The table below lists the distance to the site's neighbours, change in volume per atom and substitution energy of 14 point defects in crystals that contain niobium, all calculated with PBEsol in VASP 6.6.1.

```json
[
  {"crystal": "NbCo2", "crystal structure": "cubic Laves", "defect": "Ti-doped, cell of 24 atoms", "mean distance to neighbours (Å)": 2.766, "change in volume (%)": -0.518, "substitution energy (eV)": -0.422},
  {"crystal": "NbW2", "crystal structure": "cubic Laves", "defect": "Y-doped, cell of 24 atoms", "mean distance to neighbours (Å)": 3.158, "change in volume (%)": 1.550, "substitution energy (eV)": -0.092},
  {"crystal": "TaNbCr4", "crystal structure": "F-43m", "defect": "Hf-doped, cell of 24 atoms", "mean distance to neighbours (Å)": 2.894, "change in volume (%)": 0.771, "substitution energy (eV)": -0.072},
  {"crystal": "LaNbO4", "crystal structure": "C2/c", "defect": "Y-doped, cell of 24 atoms", "mean distance to neighbours (Å)": 2.379, "change in volume (%)": -2.833, "substitution energy (eV)": -0.049},
  {"crystal": "NbAl10W", "crystal structure": "P312", "defect": "Si-doped, cell of 48 atoms", "mean distance to neighbours (Å)": 2.781, "change in volume (%)": -0.433, "substitution energy (eV)": -0.004},
  {"crystal": "Ti4Nb3Al9", "crystal structure": "P4/mmm", "defect": "Hf-doped, cell of 32 atoms", "mean distance to neighbours (Å)": 2.877, "change in volume (%)": 1.011, "substitution energy (eV)": 0.280},
  {"crystal": "YNbSi4", "crystal structure": "Amm2", "defect": "Ta-doped, cell of 30 atoms", "mean distance to neighbours (Å)": 2.712, "change in volume (%)": -0.036, "substitution energy (eV)": 0.348},
  {"crystal": "Nb2AlC", "crystal structure": "P6_3/mmc", "defect": "B-doped, cell of 32 atoms", "mean distance to neighbours (Å)": 2.199, "change in volume (%)": 0.568, "substitution energy (eV)": 0.432},
  {"crystal": "NbCoSn", "crystal structure": "I-4m2", "defect": "Fe-doped, −1.5% biaxial strain in the (001) plane, cell of 24 atoms", "mean distance to neighbours (Å)": 2.530, "change in volume (%)": 0.242, "substitution energy (eV)": 0.907},
  {"crystal": "TaNbP2", "crystal structure": "Imm2", "defect": "W-doped, cell of 36 atoms", "mean distance to neighbours (Å)": 2.491, "change in volume (%)": -0.425, "substitution energy (eV)": 0.925},
  {"crystal": "TiNbCN", "crystal structure": "P4/mmm", "defect": "W-doped, cell of 32 atoms", "mean distance to neighbours (Å)": 2.149, "change in volume (%)": -0.544, "substitution energy (eV)": 1.492},
  {"crystal": "TaNbN2", "crystal structure": "Pmm2", "defect": "C-doped, cell of 24 atoms", "mean distance to neighbours (Å)": 2.217, "change in volume (%)": 0.356, "substitution energy (eV)": 1.892},
  {"crystal": "NbMnO4", "crystal structure": "Cmmm", "defect": "W-doped, cell of 36 atoms", "mean distance to neighbours (Å)": 1.939, "change in volume (%)": -0.163, "substitution energy (eV)": 2.151},
  {"crystal": "NbSiC2", "crystal structure": "P3m1", "defect": "Sb-doped, cell of 32 atoms", "mean distance to neighbours (Å)": 2.136, "change in volume (%)": 0.957, "substitution energy (eV)": 3.182}
]
```

Crystals with a higher substitution energy tend to have a smaller distance to the site's neighbours, though there are exceptions. Exceptions exist. For Ta-doped YNbSi4, the substitution energy is 0.348 eV and the distance to the site's neighbours 2.712 Å, for Y-doped LaNbO4 they are −0.049 eV and 2.379 Å, so the substitution energy of Ta-doped YNbSi4 is higher while its distance to the site's neighbours is larger.

At the top end of the substitution energy range sits Sb-doped NbSiC2 with 3.182 eV, and at the bottom end sits Ti-doped NbCo2 with −0.422 eV. The 3 crystals that contain carbon have a mean substitution energy of 1.702 eV. The rest average 0.533 eV. Every defect is neutral. The energies count atoms as exchanged with the pure elements.